Crystals of space group P1 that contain oxygen: longitudinal speed of sound, density and formation energy

The following table brings together 15 crystals of space group P1 that contain oxygen, with longitudinal speed of sound, density and formation energy for each, as calculated with SevenNet-l3i5 in the program SevenNet.

| crystal | longitudinal speed of sound (km/s) | density (g/cm³) | formation energy (eV/atom) |
|---|---|---|---|
| Zr3HfO8 | 6.62 | 6.63 | -3.3990 |
| Hf4SO7 | 4.70 | 9.74 | -3.1743 |
| LuYSiGeO7 | 6.23 | 5.30 | -2.9347 |
| CsAlSiO4 | 4.94 | 3.53 | -2.7453 |
| Li4Al3GaO8 | 7.30 | 2.99 | -2.5669 |
| ScGaSiGeO7 | 7.04 | 4.24 | -2.4077 |
| Al3GaPb2O8 | 4.43 | 5.48 | -2.2923 |
| RbKIn2B2P4H2O18 | 5.15 | 3.41 | -2.1145 |
| Mg4SiGe2SnO12 | 6.39 | 4.22 | -2.0816 |
| TaSbO5 | 6.51 | 6.43 | -2.0304 |
| SiGeSnO6 | 3.84 | 3.84 | -1.9009 |
| Ca4Zr4S11O | 5.56 | 3.40 | -1.8282 |
| ZrTiSi2N4O2 | 7.01 | 3.15 | -1.7561 |
| HfSiGe2N4O2 | 5.29 | 4.83 | -1.1874 |
| SiGe3N4O2 | 6.56 | 4.07 | -0.8346 |

No consistent relation between the density and the longitudinal speed of sound emerges from these values. The longitudinal speed of sound spans a range from 3.84 km/s for SiGeSnO6 up to 7.30 km/s for Li4Al3GaO8.